Shear modulus and volume per atom for a set of crystals of two elements

Listed below are 9 crystals of two elements with their shear modulus and volume per atom. The values were calculated in Quantum ESPRESSO 7.5 at the PBEsol level.

| crystal | shear modulus (GPa) | volume per atom (Å³) |
|---|---|---|
| ZrAs (P6_3/mmc) | 71 | 19.902 |
| Ag2Te (P2_1/c) | 18 | 21.893 |
| Os7Re (P-6m2) | 284 | 13.945 |
| RbCl (rock salt) | 8 | 34.877 |
| NiCu2 (Immm) | 74 | 10.888 |
| Al5Mo (P6_322) | 100 | 15.128 |
| PdRh3 (Cu3Au type) | 129 | 13.802 |
| CrN (I4/mmm) | 142 | 8.437 |
| SrPd5 (P6/mmm) | 57 | 18.115 |

Crystals with a larger volume per atom mostly had a lower shear modulus. The tendency did not hold for Os7Re and NiCu2. Os7Re had a volume per atom of 13.945 Å³ and a shear modulus of 284 GPa, while NiCu2 had 10.888 Å³ and 74 GPa, so the larger volume per atom came with the higher shear modulus. Of the crystals in the table, RbCl had the largest volume per atom, at 34.877 Å³, and CrN the smallest, at 8.437 Å³.